Table of sheets that contain zirconium with work function and mean nearest-neighbour distance

Here we collect work function and mean nearest-neighbour distance of 7 sheets that contain zirconium, each value calculated with PBE+D3(BJ) using VASP.

```
crystal	form	work function (eV)	mean nearest-neighbour distance (Å)
ZrTaS4	single layer	5.23	2.4878
ZrTiSe2S2	single layer	5.41	2.4990
ZrTaSnS6	2 layers	5.55	2.5017
ZrHfTiSe6	2 layers	5.33	2.6109
ZrTeSe	2 layers	5.02	2.7529
ZrTe2	parallel, Te over a deeper Te	4.88	2.8914
ZrTe5	single layer	4.34	2.9000
```

ZrTe5 has the largest mean nearest-neighbour distance in the table, at 2.9000 Å, and ZrTaS4 the smallest, at 2.4878 Å. The table shows the work function mostly running against the mean nearest-neighbour distance: larger mean nearest-neighbour distance, smaller work function. Compare ZrTaSnS6 with ZrTaS4: the mean nearest-neighbour distance of ZrTaSnS6 is larger (2.5017 Å against 2.4878 Å), and still its work function is larger, at 5.55 eV against 5.23 eV.